The table below lists the substitution energy and density of states near the Fermi level of 13 point defects in crystals that contain silicon, calculated with PBEsol in GPAW.

| crystal | crystal structure | defect | substitution energy (eV) | DOS within 0.4 eV of the Fermi level (states/eV per atom) |
|---|---|---|---|---|
| Ti3TaSi4 | Pmmm | Nb-doped, cell of 32 atoms | -0.245 | 0.59 |
| TiTaSi2 | P-6m2 | Ga-doped, cell of 36 atoms | 0.393 | 0.50 |
| Ni2Si | Pnma | Ag-doped, cell of 24 atoms | 1.862 | 0.41 |
| ZrTiSi2 | Pmc2_1 | As-doped, cell of 32 atoms | 0.248 | 0.38 |
| WSiC2 | R3m | Al-doped, cell of 28 atoms | 0.145 | 0.37 |
| Ta3SiGe5 | C2 | Nb-doped, cell of 27 atoms | -0.366 | 0.32 |
| TaNbSi4 | P2 | W-doped, cell of 36 atoms | 0.867 | 0.31 |
| NiSi2 | I4/mmm | Co-doped, −0.75% biaxial strain in the (001) plane, cell of 24 atoms | -0.738 | 0.26 |
| Pt2SiGe | Pmn2_1 | Ga-doped, cell of 32 atoms | -0.665 | 0.25 |
| CoNiSi4 | Pmmn | Ga-doped, cell of 24 atoms | 0.536 | 0.23 |
| SrAl2Si2 | P-3m1 | Ga-doped, cell of 30 atoms | 0.537 | 0.21 |
| Si3Ge2C | Cm | B-doped, cell of 36 atoms | -0.998 | 0.13 |
| SiGe6C | P3m1 | B-doped, cell of 32 atoms | 0.238 | 0.12 |

The upper end of the density of states near the Fermi level range was 0.59 states/eV per atom, for Nb-doped Ti3TaSi4. The lower end was 0.12 states/eV per atom, for B-doped SiGe6C. No clear relation between the substitution energy and the density of states near the Fermi level was found in this table.

Only neutral defects were considered. The energies given assumed that atoms were exchanged with the pure elements.